## Calculated maximum zone-centre phonon frequency without LO shift, band gap and formation energy for crystals of space group C2/c

The table lists the maximum zone-centre phonon frequency without LO shift, band gap and formation energy of 13 crystals of space group C2/c, calculated with r2SCAN in the unnamed plane-wave code.

| crystal | max. phonon at Γ, no LO shift (cm⁻¹) | band gap (eV) | formation energy (eV/atom) |
|---|---|---|---|
| Nb2S5 | 464.1 | 0.565 | -0.8991 |
| KAgSiO3 | 983.4 | 2.064 | -1.9450 |
| Sr3Si2Sb4 | 434.7 | 0.774 | -0.7539 |
| MgH2SO5 | 3329.3 | 6.448 | -1.8017 |
| LaTaO4 | 803.0 | 4.635 | -3.5171 |
| NaBiO2 | 494.8 | 1.536 | -1.4770 |
| LaBiO4 | 625.2 | 1.452 | -2.1563 |
| Ta2S5 | 462.3 | 0.628 | -0.9453 |
| Pb3TeSe2 | 130.8 | 0.774 | -0.6096 |
| Sr3Si2P4 | 498.4 | 1.213 | -1.0418 |
| CaMgSi2O6 | 1069.3 | 5.956 | -3.1942 |
| Sr3Si2As4 | 470.9 | 1.249 | -1.0111 |
| Sn3TeSe2 | 131.2 | 0.000 | -0.3458 |

Of all entries, MgH2SO5 has the highest maximum zone-centre phonon frequency without LO shift (3329.3 cm⁻¹) and Pb3TeSe2 the lowest maximum zone-centre phonon frequency without LO shift (130.8 cm⁻¹). There is a tendency for the formation energy to be lower when the maximum zone-centre phonon frequency without LO shift is higher. MgH2SO5 and LaTaO4 go against this tendency. MgH2SO5 has the higher maximum zone-centre phonon frequency without LO shift (3329.3 cm⁻¹ against 803.0 cm⁻¹), yet its formation energy is higher: -1.8017 eV/atom against -3.5171 eV/atom. The maximum zone-centre phonon frequency without LO shift decreases at every step of the series Sr3Si2P4 498.4 cm⁻¹, Sr3Si2As4 470.9 cm⁻¹, Sr3Si2Sb4 434.7 cm⁻¹, where only one element changes down a group. Averaged over the 3 crystals that contain sulfur, the maximum zone-centre phonon frequency without LO shift is 1418.6 cm⁻¹. For the rest it is 564.2 cm⁻¹.